Computed formation energy, band gap and effective electron mass of crystals of four elements

This page collects the formation energy, band gap and effective electron mass of 12 crystals of four elements, as calculated with mBEEF in VASP.

| crystal | formation energy (eV/atom) | band gap (eV) | electron mass (mₑ) |
|---|---|---|---|
| ScAlIn2N4 (P2/m) | -0.639 | 1.32 | 0.171 |
| LuScIn2N4 (P2/m) | -0.883 | 2.11 | 0.220 |
| YScIn2N4 (P2/m) | -0.876 | 2.20 | 0.242 |
| Si2Ge3SnN8 (Pm) | -0.417 | 2.70 | 0.321 |
| LiGaSeS (I2_12_12_1) | -1.096 | 3.30 | 0.382 |
| YScIn2N4 (R3m) | -0.881 | 1.63 | 0.439 |
| Lu2MgHfO6 (R3) | -3.629 | 5.53 | 0.524 |
| MgHfAl2O6 (R3) | -3.356 | 6.12 | 1.080 |
| TaNbGa2O8 (P2) | -2.604 | 3.75 | 1.134 |
| Ba2NiPtO6 (P3m1) | -1.885 | 1.28 | 2.466 |
| MgZrTiO5 (Cmc2_1) | -3.423 | 3.82 | 2.531 |
| La2MgHfO6 (R3) | -3.667 | 4.87 | 4.093 |

The formation energy and the band gap run roughly against each other in this table, in that a higher formation energy usually comes with a smaller band gap. Comparing Si2Ge3SnN8 and Ba2NiPtO6 shows an exception. The formation energy is higher for Si2Ge3SnN8 (-0.417 eV/atom) than for Ba2NiPtO6 (-1.885 eV/atom). The band gap, however, is larger for Si2Ge3SnN8 (2.70 eV) than for Ba2NiPtO6 (1.28 eV). Averaged over the 3 entries that contain hafnium, the band gap comes to 5.51 eV, against 2.46 eV for the remaining crystals.